The surface energy and work function given here for 13 films that contain aluminium are results of PBE calculations run in GPAW.

```
crystal         crystal structure    film  surface energy (J/m²)  work function (eV)
Al3Ga(010)                   C2/m   8.8 Å                    0.8                3.92
LiAl(110)                   Fd-3m   6.7 Å                    0.7                4.05
ZrAl3(100)                 I4/mmm   7.9 Å                    1.8                4.18
TiAl4Cu(100)               P4/nmm   6.0 Å                    1.1                4.28
AlInPt(110)          half-Heusler   8.8 Å                    0.9                4.29
Al4Cu3(100)                  C2/m   8.8 Å                    1.0                4.32
Al3Cu2(0001)                P-3m1   5.1 Å                    1.1                4.33
Al4Ni3(001)                  C2/m  13.7 Å                    1.4                4.39
Al3Co(110)                 P4/mmm   9.7 Å                    1.6                4.50
Al3CuPt(11-20)               P3m1   8.5 Å                    1.2                4.64
TaAlCoRu(110)                P4mm   4.4 Å                    2.0                4.65
Al2NiRh(110)               P4/mmm   8.4 Å                    1.6                4.76
AlCo(110)               CsCl type  16.1 Å                    2.1                4.86
```

- Of all entries, AlCo(110) has the largest work function (4.86 eV) and Al3Ga(010) the smallest work function (3.92 eV).
- Crystals with a larger work function tend to have a higher surface energy.
- Al3Cu2(0001) and ZrAl3(100) are one exception to this tendency: Al3Cu2(0001) has the larger work function (4.33 eV against 4.18 eV), yet its surface energy is lower (1.1 J/m² against 1.8 J/m²).